Listed here are 6 boron-doped crystals that contain carbon together with their distance to the site's neighbours and substitution energy, each obtained from a PBEsol calculation in VASP.

```
crystal	crystal structure	defect	mean distance to neighbours (Å)	substitution energy (eV)
ZrHfC2	R-3m	B-doped, cell of 28 atoms	2.369	1.14
Si2GeC	P3m1	B-doped, cell of 36 atoms	2.059	-1.44
TaNbC2	R-3m	B-doped, cell of 28 atoms	2.246	0.05
TiMoCN	P3m1	B-doped, cell of 32 atoms	2.212	0.77
Ta2NbC3	I4/mmm	B-doped, cell of 30 atoms	2.235	0.07
HfTiCN	P4mm	B-doped, cell of 32 atoms	2.207	2.76
```

Of all entries, B-doped Si2GeC has the lowest substitution energy at −1.44 eV, and B-doped HfTiCN the highest at 2.76 eV. No clear connection between the distance to the site's neighbours and the substitution energy can be seen among these crystals. B-doped TiMoCN and B-doped HfTiCN differ little in distance to the site's neighbours (2.212 Å and 2.207 Å) but clearly in substitution energy (0.77 eV and 2.76 eV). All defects here are neutral. Their energies refer to atoms exchanged with the pure elements.